Calculated electron affinity, band gap and ionisation energy of films with (001) faces

Calculated values of the electron affinity, band gap and ionisation energy are presented for 7 films with (001) faces. The calculations were carried out with Quantum ESPRESSO 7.5 at the LDA level. The calculations employ structures relaxed in advance with PBE.

<table>
<tr><th>crystal</th><th>crystal structure</th><th>film</th><th>electron affinity (eV)</th><th>band gap (eV)</th><th>ionisation energy (eV)</th></tr>
<tr><td>CO2(001)</td><td>P4_12_12</td><td>4.2 Å</td><td>4.19</td><td>5.10</td><td>9.3</td></tr>
<tr><td>SiO2(001)</td><td>P4_12_12</td><td>8.9 Å</td><td>4.89</td><td>3.48</td><td>8.4</td></tr>
<tr><td>YNbO4(001)</td><td>P2/c</td><td>10.6 Å</td><td>4.11</td><td>3.41</td><td>7.5</td></tr>
<tr><td>Zr5Se2O8(001)</td><td>–</td><td>14 Å, Se at the surface</td><td>4.84</td><td>1.60</td><td>6.4</td></tr>
<tr><td>ZrO2(001)</td><td>–</td><td>14 Å, O at the surface</td><td>3.27</td><td>3.02</td><td>6.3</td></tr>
<tr><td>Ta3N5(001)</td><td>Cmcm</td><td>15.5 Å</td><td>4.02</td><td>1.13</td><td>5.2</td></tr>
<tr><td>PbTe(001)</td><td>rock salt</td><td>13.1 Å</td><td>3.90</td><td>1.04</td><td>4.9</td></tr>
</table>

On the whole, the data show a positive tendency, with a higher ionisation energy mostly found alongside a larger band gap. One exception is ZrO2(001) relative to Zr5Se2O8(001). The band gap is 3.02 eV for ZrO2(001) and 1.60 eV for Zr5Se2O8(001), but the ionisation energy of ZrO2(001), 6.3 eV, is lower than the 6.4 eV of Zr5Se2O8(001).